## Films that contain cadmium and their computed surface energy and density of states near the Fermi level

Using the unnamed code with PBEsol, the surface energy and density of states near the Fermi level were calculated for 13 films that contain cadmium, and the table below presents them side by side.

```
crystal          crystal structure    film  surface energy (J/m²)  DOS within 0.2 eV of the Fermi level (states/eV per atom)
NbCd3(111)              Cu3Au type   9.8 Å                  1.502                                                       0.95
HfCd(110)                   P4/nmm   4.3 Å                  1.461                                                       0.95
Cd5HgO6(010)                  C2/m  10.0 Å                  1.354                                                       0.23
La2CdPd2(101)               P4/mbm   7.0 Å                  1.174                                                       0.88
ThCd2(11-20)                P6/mmm   7.5 Å                  1.136                                                       1.10
CdCoO2(10-10)                 R-3m   4.4 Å                  0.848                                                       0.61
CdO(001)                 rock salt  18.8 Å                  0.683                                                       0.21
CdSe(110)                rock salt   6.0 Å                  0.682                                                       0.35
Cd2Ag3BiO6(010)               C2/m  10.1 Å                  0.543                                                       0.23
ZnCdO2(110)                 P4/mmm   6.8 Å                  0.537                                                       0.08
CsCd4As3(11-20)               R-3m   6.7 Å                  0.425                                                       0.16
CdSnSb2(11-20)                 R3m   6.9 Å                  0.417                                                       0.55
CdPbTe2(11-20)                R-3m  11.2 Å                  0.403                                                       0.11
```

ThCd2(11-20) stands out with a density of states near the Fermi level of 1.10 states/eV per atom, the highest in the table, while the density of states near the Fermi level of ZnCdO2(110), at 0.08 states/eV per atom, is the lowest. A general trend links the two properties, in that a higher density of states near the Fermi level usually comes with a higher surface energy. Compare CdSnSb2(11-20) with CdO(001): CdSnSb2(11-20) has the higher density of states near the Fermi level, 0.55 states/eV per atom against 0.21 states/eV per atom, while its surface energy of 0.417 J/m² is lower than the 0.683 J/m² of CdO(001). CdCoO2(10-10) and Cd5HgO6(010) also do not follow the pattern, since CdCoO2(10-10) has the higher density of states near the Fermi level of the two, 0.61 states/eV per atom to 0.23 states/eV per atom, while its surface energy of 0.848 J/m² is lower than the 1.354 J/m² of Cd5HgO6(010). If we separate out the 5 crystals that contain oxygen, their mean density of states near the Fermi level is 0.27 states/eV per atom, while the others average 0.63 states/eV per atom.